This page gathers density of states near the Fermi level and Fermi velocity for 16 crystals that contain cobalt. None of these numbers are measured. They come from LDA calculations run in Elk. Before running these calculations, we relaxed all structures with PBEsol. We list the mean atomic mass for reference. It is obtained from the formula alone.

```
crystal,structure,DOS within 0.2 eV of the Fermi level (states/eV per atom),mean atomic mass (u),mean Fermi velocity (×10⁵ m/s)
CoSi2,fluorite,0.339,38.37,7.57
GaFeCo2,Heusler,0.377,60.86,4.80
CoSi,NiAs type,0.486,43.51,5.49
CoSi,zinc blende,0.491,43.51,5.84
CoCuBC,Amm2,0.533,36.33,2.70
Al2CoRu,P4/mmm,0.556,53.49,4.01
TaAlCoPt,P4mm,0.562,115.49,3.55
AlGaCo2,Heusler,0.602,53.64,2.80
TaAlCoIr,P4mm,0.614,114.77,4.49
CoCuAgSn,F-43m,0.751,87.26,4.44
LaCo2Si,R-3m,0.843,71.22,2.60
Zr2CoCu,Pm,0.901,76.23,2.32
MnCoNiGe,F-43m,0.965,61.30,2.81
CoSi,CsCl type,0.985,43.51,2.55
TaCo3,Cu3Au type,0.988,89.44,2.58
CoAg,WC type,2.705,83.40,1.46
```

On the whole, a higher density of states near the Fermi level goes with a lower Fermi velocity in this table. Expect some exceptions. Compare CoCuAgSn with CoCuBC: CoCuAgSn has a higher density of states near the Fermi level (0.751 states/eV per atom versus 0.533 states/eV per atom), and still its Fermi velocity of 4.44 ×10⁵ m/s is higher than the 2.70 ×10⁵ m/s of CoCuBC. The density of states near the Fermi level ranges from 0.339 states/eV per atom for CoSi2 up to 2.705 states/eV per atom for CoAg.